### Computed volume per atom and band gap for crystals of space group P4/mmm that contain sulfur

The following table gives calculated values of volume per atom and band gap for 8 crystals of space group P4/mmm that contain sulfur. The calculations were carried out in VASP at the r2SCAN+rVV10 level. The mean atomic mass listed for each crystal follows from its formula alone and does not come from the calculations.

```json
[
  {"crystal": "LaLuS2", "volume per atom (Å³)": 22.38, "mean atomic mass (u)": 94.50, "band gap (eV)": 0.00},
  {"crystal": "Ba2SO", "volume per atom (Å³)": 27.58, "mean atomic mass (u)": 80.68, "band gap (eV)": 1.92},
  {"crystal": "NaBiS2", "volume per atom (Å³)": 22.49, "mean atomic mass (u)": 74.02, "band gap (eV)": 0.00},
  {"crystal": "Ge2SeS", "volume per atom (Å³)": 20.74, "mean atomic mass (u)": 64.07, "band gap (eV)": 0.00},
  {"crystal": "Sr2SO", "volume per atom (Å³)": 22.82, "mean atomic mass (u)": 55.82, "band gap (eV)": 2.56},
  {"crystal": "ScMnS2", "volume per atom (Å³)": 17.39, "mean atomic mass (u)": 41.00, "band gap (eV)": 0.00},
  {"crystal": "Ca2SO", "volume per atom (Å³)": 18.85, "mean atomic mass (u)": 32.05, "band gap (eV)": 2.72},
  {"crystal": "Mg2SO", "volume per atom (Å³)": 13.66, "mean atomic mass (u)": 24.17, "band gap (eV)": 3.98}
]
```

The band gap decreases steadily along Mg2SO 3.98 eV, Ca2SO 2.72 eV, Sr2SO 2.56 eV, Ba2SO 1.92 eV, a series in which one element descends through its group while the rest of the formula is kept. The band gap and the mean atomic mass broadly move in opposite directions, so that crystals whose band gap is larger usually have a lower mean atomic mass. One pair that departs from this trend is Ba2SO and ScMnS2. Although the band gap of Ba2SO is larger (1.92 eV compared with 0.00 eV), its mean atomic mass of 80.68 u is higher than the 41.00 u found for ScMnS2. If only the 4 crystals that contain oxygen are considered, the average band gap is 2.79 eV, whereas the other crystals give an average of 0.00 eV.